The table lists minimum direct gaps for 9 crystals of space group R3m that contain chlorine, calculated with HSE06 in VASP 6.6.1. Lattice parameters and atomic positions come from an earlier relaxation with PBEsol. The mean atomic mass follows directly from the formula of each crystal and is not a result of the calculations.

| crystal | minimum direct gap (eV) | mean atomic mass (u) |
|---|---|---|
| Cs2GeI3Cl3 | 1.1 | 92 |
| Cs2TiBr3Cl3 | 2.9 | 73 |
| Mg2BiCl | 0.6 | 73 |
| InCuAsCl | 1.2 | 72 |
| CsS3Cl | 3.0 | 53 |
| Mg2SbCl | 1.3 | 51 |
| LiAgCl2 | 3.8 | 46 |
| Mg2AsCl | 0.7 | 40 |
| Mg2PCl | 1.0 | 29 |

The minimum direct gap is largest for LiAgCl2 (3.8 eV) and smallest for Mg2BiCl (0.6 eV). In this set, the minimum direct gap shows no clear dependence on the mean atomic mass. The 4 crystals that contain magnesium have a mean minimum direct gap of 0.9 eV, the remaining ones a mean of 2.4 eV.